Results for crystals of space group P4/mmm: bulk modulus and effective electron mass

For each of 13 crystals of space group P4/mmm, the bulk modulus and effective electron mass were calculated with PBEsol using GPAW 26.7.0 and are given in the table below.

| crystal | bulk modulus (GPa) | electron mass (mₑ) |
|---|---|---|
| Rb2SnPbI6 | 17.8 | 0.10 |
| SrMgS2 | 61.1 | 0.19 |
| KLaSn2O6 | 159.1 | 0.21 |
| CsCd4P3 | 33.9 | 0.25 |
| CaTaNO2 | 211.6 | 0.36 |
| CaHfSO2 | 129.0 | 0.42 |
| CsRbF2 | 33.0 | 0.42 |
| Rb4HCl3 | 15.7 | 0.50 |
| SrLi4Se2I2 | 24.5 | 0.56 |
| La2ScAlO6 | 189.3 | 0.56 |
| KLaZr2O6 | 166.9 | 0.56 |
| BaZr2PbO6 | 163.4 | 0.89 |
| Cs2NaLaCl6 | 19.6 | 2.67 |

The data give no clear link between the bulk modulus and the effective electron mass. CaTaNO2 has the highest bulk modulus in the table, 211.6 GPa, and Rb4HCl3 the lowest, 15.7 GPa.